The table below lists the calculated band gap and minimum optical phonon frequency of 6 crystals of three elements, obtained with PBEsol+U in SIESTA. The mean atomic mass is not a calculated result: it follows directly from the formula.

<table>
<tr><th>crystal</th><th>structure</th><th>band gap (eV)</th><th>min. optical phonon at Γ (cm⁻¹)</th><th>mean atomic mass (u)</th></tr>
<tr><td>Li2MnO2</td><td>P-3m1</td><td>2.5</td><td>218.0</td><td>20</td></tr>
<tr><td>ZrGeO4</td><td>I-4m2</td><td>2.7</td><td>149.5</td><td>38</td></tr>
<tr><td>KNiF3</td><td>cubic perovskite</td><td>3.3</td><td>130.1</td><td>31</td></tr>
<tr><td>NaCoF4</td><td>Cmmm</td><td>2.2</td><td>38.2</td><td>26</td></tr>
<tr><td>MgTiO3</td><td>R3m</td><td>2.1</td><td>-111.6</td><td>24</td></tr>
<tr><td>Cu2PbO2</td><td>I4_1/amd</td><td>0.9</td><td>-167.8</td><td>73</td></tr>
</table>

As a rule, though not without exceptions, a larger band gap goes together with a higher minimum optical phonon frequency in this table. Compare KNiF3 with Li2MnO2. With 3.3 eV against 2.5 eV, KNiF3 has the larger band gap, and still its minimum optical phonon frequency is lower: 130.1 cm⁻¹ against 218.0 cm⁻¹. Of all entries, Li2MnO2 shows the highest minimum optical phonon frequency (218.0 cm⁻¹), while Cu2PbO2 shows the lowest (-167.8 cm⁻¹). Any negative value in this table marks an imaginary phonon frequency. From it we conclude that the structure, as given, is not stable.